The table lists 10 crystals that contain nickel with their degree of spin polarisation near the Fermi level, volume per atom and maximum atomic spin moment, calculated with PBEsol in VASP 6.6.1. The formula alone fixes the mean atomic mass, so this column is not a calculated result.

```
crystal                mean atomic mass (u)  degree of spin polarisation (%)  volume per atom (Å³)  max. spin moment of an atom (μB)
Co2Ni (P4/nmm)                           59                               72                 10.38                              1.65
Fe4Co3Ni (Im-3m)                         57                               72                 10.94                              2.65
NiReBi (half-Heusler)                   151                               48                 18.27                              1.97
Co2NiRh (Cmmm)                           70                               46                 11.34                              1.62
CoNi2Ru (R-3m)                           69                               34                 11.32                              1.68
MnCo2Ni2Ru5 (P4/mmm)                     80                               33                 12.12                              2.50
Fe4CoNi3 (I4/mmm)                        57                               31                 10.73                              2.48
NiCu3 (Cmme)                             62                               27                 11.13                              0.24
VNiAs2 (Pmn2_1)                          65                               27                 14.33                              0.71
CoNiMo (I4mm)                            71                               25                 11.89                              0.78
```

Comparing any two crystals, the one with the higher mean atomic mass usually has the larger volume per atom too. Co2NiRh and VNiAs2 go against this tendency: Co2NiRh has the higher mean atomic mass (70 u against 65 u), yet its volume per atom, 11.34 Å³, is smaller than that of VNiAs2, 14.33 Å³. Averaged over the 7 crystals that contain cobalt, the volume per atom is 11.25 Å³. For the remaining crystals the mean is 14.58 Å³. The largest volume per atom belongs to NiReBi, at 18.27 Å³. The smallest belongs to Co2Ni, at 10.38 Å³.